## Films that contain yttrium compared by surface energy and work function

Computed with PBEsol (Quantum ESPRESSO): surface energy and work function for 8 films that contain yttrium.

```
crystal           crystal structure    film  surface energy (J/m²)  work function (eV)
YB2(11-20)                   P6/mmm   9.8 Å                    2.3                 3.0
Y2AlSi2(100)                   Immm   6.1 Å                    1.6                 3.7
Y2AlNi2(100)                   Immm   6.2 Å                    1.5                 3.5
YSc(11-20)                  WC type   3.4 Å                    1.3                 2.8
Y2CoAgBi2(11-20)                R3m   7.0 Å                    1.1                 3.8
YCrO4(001)                   I4_1/a   5.6 Å                    0.7                 4.9
YSb(001)                  rock salt   9.2 Å                    0.7                 4.0
YSn3(111)                Cu3Au type  13.4 Å                    0.5                 4.0
```

Where the work function is larger, the surface energy is mostly lower. Y2AlSi2(100) and YSc(11-20) go against this: Y2AlSi2(100) has the larger work function (3.7 eV vs 2.8 eV), yet its surface energy is higher (1.6 J/m² vs 1.3 J/m²). The largest work function belongs to YCrO4(001) (4.9 eV) and the smallest to YSc(11-20) (2.8 eV).